# Density, maximum zone-centre phonon frequency without LO shift and minimum optical phonon frequency of crystals that contain carbon, calculated values

Here are the density, maximum zone-centre phonon frequency without LO shift and minimum optical phonon frequency of 9 crystals that contain carbon. None of these values is taken from experiment: each comes from my own rVV10 calculation in the unnamed code.

```
crystal   structure  density (g/cm³)  max. phonon at Γ, no LO shift (cm⁻¹)  min. optical phonon at Γ (cm⁻¹)
HfSiSnC         R3m            7.838                                700.17                               23
PbH9C3I      P2_1/m            3.469                               3110.20                              −68
Se2C           Pa-3            3.251                               1236.00                               26
CuC2N3         Cmcm            2.673                               2322.96                               11
H4C9N2O        C2/m            1.689                               3098.90                               52
H3C3S        P2_1/c            1.677                               3025.31                               18
H3C8N2O2       P2_1            1.668                               3191.34                               27
H4CSN2         Pnma            1.498                               3431.15                              −35
H10C15O2        P-1            1.474                               3145.14                               36
```

In most cases, the crystal with the higher maximum zone-centre phonon frequency without LO shift has the lower density. Not every pair follows this. For PbH9C3I the maximum zone-centre phonon frequency without LO shift is 3110.20 cm⁻¹ and for CuC2N3 it is 2322.96 cm⁻¹, so PbH9C3I has the higher maximum zone-centre phonon frequency without LO shift, yet the density of PbH9C3I, 3.469 g/cm³, is higher than that of CuC2N3, 2.673 g/cm³. The density ranges from 1.474 g/cm³ for H10C15O2 up to 7.838 g/cm³ for HfSiSnC. In the table I list one phonon frequency as negative. That is how an imaginary frequency is written, and it means the structure is not stable in this form. These results say nothing about whether each crystal can be made. A few exist only on paper.